# Computed data for crystals that contain tellurium: electronic permittivity and effective electron mass

The table lists the calculated electronic permittivity and effective electron mass of 15 crystals that contain tellurium, obtained with r2SCAN in the unnamed plane-wave code. Mean atomic masses are taken from the formulas, not from the calculations.

| crystal | electronic relative permittivity | mean atomic mass (u) | electron mass (mₑ) |
|---|---|---|---|
| Zn2AlAgTe4 (I-42m) | 7.815 | 97.00 | 0.13 |
| MgZnAlCuTe4 (I-4) | 7.290 | 86.33 | 0.15 |
| NaZn2AlTe4 (I-42m) | 6.573 | 86.39 | 0.16 |
| AlAgTeSe (I2_12_12_1) | 6.847 | 85.36 | 0.16 |
| Mg2AlAgTe4 (I-42m) | 6.042 | 86.73 | 0.17 |
| Mg3ZnTe2Se2 (C2) | 5.189 | 68.93 | 0.19 |
| Ga3InTe2S4 (Cm) | 5.735 | 70.74 | 0.28 |
| MgTe (NiAs type) | 7.584 | 75.95 | 0.29 |
| CaTe (rock salt) | 5.881 | 83.84 | 0.36 |
| Ga4Te2Se3S (Cm) | 6.167 | 80.31 | 0.39 |
| Ga2TeSeS (Cc) | 6.073 | 75.62 | 0.41 |
| AlGaTe5 (I-4) | 11.113 | 104.96 | 0.43 |
| TeSeO6 (R-3) | 5.363 | 37.82 | 0.50 |
| AlAgSiTe3Se (P1) | 7.871 | 89.24 | 0.55 |
| SrTe2O6 (Cmcm) | 4.108 | 48.76 | 1.16 |

The electronic permittivity is highest for AlGaTe5 (11.113) and lowest for SrTe2O6 (4.108). Crystals with a higher electronic permittivity tend to have a higher mean atomic mass. Compared with Mg2AlAgTe4, MgTe has the higher electronic permittivity (7.584 against 6.042), yet its mean atomic mass is lower, at 75.95 u against 86.73 u. The mean electronic permittivity is 7.650 for the 7 crystals that contain aluminium and 5.763 for the others.